The table lists the effective hole mass, mean nearest-neighbour distance and band gap of 8 crystals that contain strontium, calculated with r2SCAN+rVV10 in VASP 6.6.1.

| crystal | structure | hole mass (mₑ) | mean nearest-neighbour distance (Å) | band gap (eV) |
|---|---|---|---|---|
| SrSnS3 | P6_3mc | 0.65 | 2.64 | 0.44 |
| SrMgTe2 | P4/mmm | 0.29 | 3.19 | 0.48 |
| SrMgSe2 | P4/mmm | 0.37 | 2.96 | 1.54 |
| SrPbO2 | Pmc2_1 | 0.39 | 2.39 | 1.68 |
| SrMgS2 | P4/mmm | 0.48 | 2.84 | 2.25 |
| SrMgO2 | P4/mmm | 1.05 | 2.40 | 2.53 |
| SrSnBr4 | P4/nmm | 1.05 | 2.94 | 2.85 |
| SrHfO3 | P4/mbm | 1.22 | 2.18 | 4.27 |

The largest mean nearest-neighbour distance in the table belongs to SrMgTe2, at 3.19 Å, and the smallest to SrHfO3, at 2.18 Å. As the effective hole mass increases, the mean nearest-neighbour distance mostly decreases. The tendency fails for SrSnBr4 and SrPbO2. Although SrSnBr4 has the larger effective hole mass, 1.05 mₑ against 0.39 mₑ, its mean nearest-neighbour distance of 2.94 Å is larger than the 2.39 Å of SrPbO2.